For this comparison I took 10 point defects in crystals that contain tellurium and calculated their change in volume per atom, distance to the site's neighbours and density of states near the Fermi level with PBE+D3(BJ), using the unnamed code.

```
crystal      crystal structure                      defect  change in volume (%)  mean distance to neighbours (Å)  DOS within 0.4 eV of the Fermi level (states/eV per atom)
Hf2TeSe2S                 P3m1  Sb-doped, cell of 24 atoms                  -0.7                            2.957                                                      0.245
W3MoTe8                     Pm  Sb-doped, cell of 24 atoms                  -1.1                            2.801                                                      0.306
W2Mo2Te5Se3                 Pm  As-doped, cell of 24 atoms                  -1.9                            2.552                                                      0.327
ZrHfTe2Se2                P3m1                    12.5% Bi                  -0.8                            3.078                                                      0.329
PtSnTe4                   P2/m  In-doped, cell of 24 atoms                  -0.3                            2.966                                                      0.381
HfTaTeSe3                   Pm  Cl-doped, cell of 24 atoms                  -0.3                            2.615                                                      0.447
VPtTe2Se2                   Pm   P-doped, cell of 24 atoms                  -0.5                            2.440                                                      0.483
Cu2TeS                    P4mm                    6.25% Sb                   1.0                            2.672                                                      0.535
V2TeSeS2                  P3m1                    8.33% In                   2.6                            2.838                                                      0.580
Ti4Te3Se3S2               P3m1  Br-doped, cell of 36 atoms                  -0.5                            2.641                                                      0.605
```

The changes in volume per atom range from -1.9 % for As-doped W2Mo2Te5Se3 up to 2.6 % for V2TeSeS2 with 8.33% In. The change in volume per atom and the density of states near the Fermi level largely move in step: the larger the one, the higher the other, as a rule. Sb-doped Hf2TeSe2S and As-doped W2Mo2Te5Se3 break the pattern. With -0.7 %, Sb-doped Hf2TeSe2S has the larger change in volume per atom (against -1.9 % for As-doped W2Mo2Te5Se3), while its density of states near the Fermi level of 0.245 states/eV per atom is lower than the 0.327 states/eV per atom of As-doped W2Mo2Te5Se3. A second exception involves In-doped PtSnTe4 and P-doped VPtTe2Se2: In-doped PtSnTe4 has the larger change in volume per atom (-0.3 % against -0.5 %), yet its density of states near the Fermi level of 0.381 states/eV per atom is lower than the 0.483 states/eV per atom of P-doped VPtTe2Se2.